This table gives calculated values of the band gaps for 11 crystals that contain tellurium. The calculations used HSE06@PBE as implemented in GPAW. The crystal structures had been relaxed with r2SCAN before these calculations. Unlike the other columns, the mean atomic mass is not calculated but taken from the formula of each crystal.

```
crystal          structure  band gap (eV)  mean atomic mass (u)
K6ZnTe4             P6_3mc           2.30                  73.7
Cs2TeBr6             Fm-3m           2.69                  97.0
Be5HgTe6                Cm           2.39                  84.3
Na2Te         antifluorite           2.79                  57.9
ZnCd3Te4              Amm2           1.40                 114.1
Mg2Cd3Hg3Te8          P222           1.19                 125.5
TlAgTe                Pnma           1.09                 146.6
Ge4Te3Se              C2/m           0.57                  94.0
K5NaTe3              P-62m           1.76                  66.8
Be4TeSe3             P-43m           2.82                  50.1
Mg5CdTe6                Cm           2.76                  83.3
```

- The largest band gap in the table belongs to Be4TeSe3 (2.82 eV), the smallest to Ge4Te3Se (0.57 eV).
- There is a tendency for the band gap to be smaller where the mean atomic mass is higher.
- Cs2TeBr6 and K5NaTe3 go against this tendency. The mean atomic mass of Cs2TeBr6 is higher (97.0 u against 66.8 u), while its band gap is larger: 2.69 eV against 1.76 eV.